The table below gives calculated values of the volume per atom, elastic constant C11 and elastic constant C13 for 9 crystals of space group I-4m2. All calculations used r2SCAN as implemented in VASP.

| crystal | volume per atom (Å³) | C11 (GPa) | C13 (GPa) |
|---|---|---|---|
| Hf2SiGeO8 | 11.109 | 427.53 | 154.09 |
| Ga3As2N | 18.407 | 182.47 | 66.81 |
| Al2GaAs3 | 22.840 | 145.22 | 53.92 |
| Be2Cd3Se4S | 23.047 | 98.51 | 53.84 |
| In3As2N | 23.494 | 129.17 | 60.12 |
| AlIn4P5 | 24.569 | 130.77 | 55.92 |
| Al4GaSb2As3 | 25.279 | 128.20 | 48.43 |
| Cd3Se2S | 27.714 | 81.54 | 48.93 |
| In2AgAsSe2 | 28.247 | 85.49 | 45.19 |

Crystals with a larger volume per atom tend to have a lower elastic constant C11. One departure from this trend involves AlIn4P5 and Be2Cd3Se4S: although the volume per atom of AlIn4P5 is larger (24.569 Å³ versus 23.047 Å³), its elastic constant C11, 130.77 GPa, is higher than that of Be2Cd3Se4S, 98.51 GPa. Of all entries, In2AgAsSe2 has the largest volume per atom (28.247 Å³) and Hf2SiGeO8 the smallest (11.109 Å³).